Below are calculated values of the gap between filled and empty levels and substitution energy for 6 point defects in crystals that contain bismuth. The method is PBEsol, and the program is CP2K.

| crystal | crystal structure | defect | gap between filled and empty levels (eV) | substitution energy (eV) |
|---|---|---|---|---|
| BiSb3Te6 | – | As-doped, sheet, cell of 30 atoms | 0.00 | 0.70 |
| Al2Ga2BiAs3 | Pm | P-doped, cell of 32 atoms | 0.00 | -0.10 |
| In3BiO6 | R3 | Ge-doped, cell of 30 atoms | 0.00 | 1.05 |
| SrBi2O6 | P-31m | S-doped, cell of 27 atoms | 0.40 | 1.76 |
| Bi2SeO2 | I4/mmm | Au-doped, cell of 25 atoms | 0.55 | 3.17 |
| Ga2BiSe4 | P4/nnc | Al-doped, cell of 28 atoms | 1.77 | -0.68 |

The data give no clear trend between the gap between filled and empty levels and the substitution energy. The pure elements serve as the source and sink of atoms. The defects themselves are neutral.